# Mean nearest-neighbour distance, lattice parameter c, bulk modulus and heat capacity at 300 K for a set of crystals of space group P6/mmm

The table lists the mean nearest-neighbour distance, lattice parameter c, bulk modulus and heat capacity at 300 K of 8 crystals of space group P6/mmm, calculated with PBEsol in Quantum ESPRESSO 7.5.

```json
[
  {"crystal": "TaB2", "mean nearest-neighbour distance (Å)": 1.9950, "c (Å)": 3.2849, "bulk modulus (GPa)": 319.5, "isobaric heat capacity at 300 K (J/(K·mol of atoms))": 16.75},
  {"crystal": "HfB2", "mean nearest-neighbour distance (Å)": 2.0371, "c (Å)": 3.4523, "bulk modulus (GPa)": 264.4, "isobaric heat capacity at 300 K (J/(K·mol of atoms))": 16.13},
  {"crystal": "ZrB2", "mean nearest-neighbour distance (Å)": 2.0575, "c (Å)": 3.5077, "bulk modulus (GPa)": 250.4, "isobaric heat capacity at 300 K (J/(K·mol of atoms))": 16.06},
  {"crystal": "YB2", "mean nearest-neighbour distance (Å)": 2.1564, "c (Å)": 3.8218, "bulk modulus (GPa)": 172.9, "isobaric heat capacity at 300 K (J/(K·mol of atoms))": 18.26},
  {"crystal": "YCu5", "mean nearest-neighbour distance (Å)": 2.5286, "c (Å)": 4.0096, "bulk modulus (GPa)": 131.2, "isobaric heat capacity at 300 K (J/(K·mol of atoms))": 24.44},
  {"crystal": "Ti", "mean nearest-neighbour distance (Å)": 2.6709, "c (Å)": 2.7990, "bulk modulus (GPa)": 120.9, "isobaric heat capacity at 300 K (J/(K·mol of atoms))": 24.16},
  {"crystal": "YGa2", "mean nearest-neighbour distance (Å)": 2.6509, "c (Å)": 4.0352, "bulk modulus (GPa)": 82.1, "isobaric heat capacity at 300 K (J/(K·mol of atoms))": 24.44},
  {"crystal": "LaHg2", "mean nearest-neighbour distance (Å)": 3.0447, "c (Å)": 3.5166, "bulk modulus (GPa)": 62.8, "isobaric heat capacity at 300 K (J/(K·mol of atoms))": 26.17}
]
```

In most cases, a crystal whose bulk modulus is higher has a lower heat capacity at 300 K. An exception: TaB2, with a higher bulk modulus than ZrB2 (319.5 GPa against 250.4 GPa), has a heat capacity at 300 K of 16.75 J/(K·mol of atoms), which is higher than the 16.06 J/(K·mol of atoms) of ZrB2. In the table, LaHg2 has the highest heat capacity at 300 K, at 26.17 J/(K·mol of atoms), and ZrB2 has the lowest heat capacity at 300 K, at 16.06 J/(K·mol of atoms).